Bulk modulus, shear modulus and linear thermal expansion coefficient at 300 K for crystals of space group Pm-3m

The following bulk modulus, shear modulus and linear thermal expansion coefficient at 300 K of 18 crystals of space group Pm-3m come from calculations I ran in VASP 6.6.1 with PBEsol.

<table>
<tr><th>crystal</th><th>bulk modulus (GPa)</th><th>shear modulus (GPa)</th><th>linear thermal expansion at 300 K (×10⁻⁶/K)</th></tr>
<tr><td>Ca3PbS4</td><td>61</td><td>37.1</td><td>13.76</td></tr>
<tr><td>Rb3KBr4</td><td>14</td><td>7.2</td><td>39.97</td></tr>
<tr><td>ScIn3N4</td><td>186</td><td>108.7</td><td>10.58</td></tr>
<tr><td>ZrHf3C4</td><td>251</td><td>187.2</td><td>5.37</td></tr>
<tr><td>Ba3PbF8</td><td>66</td><td>25.1</td><td>20.88</td></tr>
<tr><td>Sr3CaTe4</td><td>37</td><td>22.4</td><td>15.75</td></tr>
<tr><td>Sr3CaO4</td><td>98</td><td>63.4</td><td>16.89</td></tr>
<tr><td>Lu3PbC</td><td>91</td><td>70.0</td><td>9.16</td></tr>
<tr><td>Sc4As3P</td><td>95</td><td>59.0</td><td>10.25</td></tr>
<tr><td>Sr3PbO</td><td>46</td><td>37.7</td><td>16.20</td></tr>
<tr><td>Mg3PbSe4</td><td>60</td><td>36.4</td><td>21.42</td></tr>
<tr><td>Y4As3P</td><td>85</td><td>56.8</td><td>9.67</td></tr>
<tr><td>Zr3TaC4</td><td>263</td><td>190.7</td><td>5.87</td></tr>
<tr><td>KNa3Br4</td><td>19</td><td>10.4</td><td>44.15</td></tr>
<tr><td>SrCd3O4</td><td>126</td><td>56.3</td><td>16.43</td></tr>
<tr><td>Zr3TiC4</td><td>238</td><td>169.7</td><td>6.11</td></tr>
<tr><td>MgZn3O4</td><td>180</td><td>82.5</td><td>12.86</td></tr>
<tr><td>Mg8Si3Sn</td><td>53</td><td>38.9</td><td>14.55</td></tr>
</table>

The bulk modulus is highest for Zr3TaC4 and lowest for Rb3KBr4. I see a general tendency for bulk modulus and shear modulus to increase together. Ba3PbF8 goes against this. Its bulk modulus is higher than that of Sr3PbO (66 GPa against 46 GPa), yet its shear modulus is lower (25.1 GPa against 37.7 GPa). Another case I noted: the bulk modulus of SrCd3O4 is higher than that of Lu3PbC (126 GPa and 91 GPa), while its shear modulus, at 56.3 GPa, is lower than the 70.0 GPa I obtained for Lu3PbC. Among the 3 entries that contain zirconium, the bulk modulus averages 251 GPa. The remaining crystals average 81 GPa.